### Crystals of three elements: Fermi velocity and density of states at the Fermi level

This table covers 6 crystals of three elements. For each one it gives the Fermi velocity and density of states at the Fermi level. We calculated these with r2SCAN+SOC, using the unnamed plane-wave code. Before these calculations, the structures had been relaxed with a different method, PBEsol.

```
crystal,structure,mean Fermi velocity (×10⁵ m/s),DOS at the Fermi level (states/eV per atom)
TaNbN2,P-6m2,4.51,0.2
Zn2PI,P-6m2,4.88,0.2
Zn2AsI,P-6m2,5.73,0.2
TiNbGe2,Amm2,6.46,0.4
Zn2SbI,P-6m2,6.75,0.3
Al2BiP,R-3m,9.29,0.4
```

There is a trend in the table. Crystals with a higher density of states at the Fermi level tend to have a higher Fermi velocity. TiNbGe2 does not fit the trend when compared with Zn2SbI. It has the higher density of states at the Fermi level of the two (0.4 states/eV per atom and 0.3 states/eV per atom). However, its Fermi velocity is lower (6.46 ×10⁵ m/s and 6.75 ×10⁵ m/s).